We calculated the density and volume per atom of 12 crystals of two elements with PBE, using the unnamed plane-wave code. The results are shown in the table below. The mean atomic mass is given for reference. It follows from the formula and is not something the calculations produce.

```
crystal,structure,density (g/cm³),volume per atom (Å³),mean atomic mass (u)
Ta4O,Im-3m,14.41,17.0,148
CoW,rock salt,13.91,14.5,121
Cs3O2,P-3m1,4.31,33.2,86
NbAs,P6/mmm,7.22,19.3,84
HfO2,Pm,10.22,11.4,70
As3F,P4/mmm,6.10,16.6,61
KGa2,Immm,3.76,26.3,60
CdS2,C2/c,4.14,23.6,59
LiRu,Fd-3m,7.04,12.7,54
TlH5,P6/mmm,6.16,9.4,35
Si2C,P3_112,2.64,14.3,23
MgH4,I-4m2,0.92,10.3,6
```

As a rule, crystals with a higher mean atomic mass also have a higher density, though the rule does not hold in every case. One exception is given by Cs3O2 and LiRu, with values of mean atomic mass of 86 u and 54 u and values of density of 4.31 g/cm³ and 7.04 g/cm³. Here the crystal with the higher mean atomic mass, Cs3O2, has the lower density.

Density is the mean atomic mass divided by the volume per atom. For Cs3O2 the volume per atom is 33.2 Å³, while for LiRu it is 12.7 Å³. This difference in volume explains why Cs3O2 is less dense than LiRu, even with its heavier atoms. Of all the crystals in the table, Ta4O has the highest density, at 14.41 g/cm³, and MgH4 has the lowest density, at 0.92 g/cm³.

Keep in mind that densities from PBE are usually slightly too low, because the volumes it gives are slightly larger than measured.